Below are minimum direct gaps for 17 crystals of three elements. These are calculated values, obtained with HSE06+D4 in the unnamed plane-wave code. The geometries used here come from a prior PBEsol relaxation. Unlike the other columns, the mean atomic mass follows directly from the formula.

```
crystal           mean atomic mass (u)  minimum direct gap (eV)
In2CS (P3m1)                        68                      0.5
LiCuS (P4_2/mmc)                    34                      1.8
Ga3As2P (Imm2)                      65                      1.8
Al3As2P (Imm2)                      44                      2.3
Zn2BrCl3 (P-6m2)                    53                      2.3
Cd2BrCl3 (P-6m2)                    69                      2.4
InAgO2 (R-3m)                       64                      2.6
CaZn3O4 (R3m)                       38                      2.7
KCuO (I4/mmm)                       40                      2.9
ZnGa2S4 (I-42m)                     48                      3.2
GaInO3 (Cm)                         47                      3.2
Mg2BrCl3 (P-6m2)                    39                      4.2
Ca2BrCl3 (P-6m2)                    44                      5.2
MgSiN2 (Pna2_1)                     20                      5.9
Al2SiO5 (Cmcm)                      20                      7.6
Al2SiO5 (P-1)                       20                      7.7
Al2SiO5 (C2/c)                      20                      7.8
```

Where the mean atomic mass is higher, the minimum direct gap is mostly smaller. ZnGa2S4 and LiCuS go against this tendency. ZnGa2S4 has the higher mean atomic mass of the two (48 u against 34 u). Yet its minimum direct gap is larger: 3.2 eV against 1.8 eV. Of all crystals listed, Al2SiO5 (C2/c) has the largest minimum direct gap (7.8 eV) and In2CS the smallest (0.5 eV).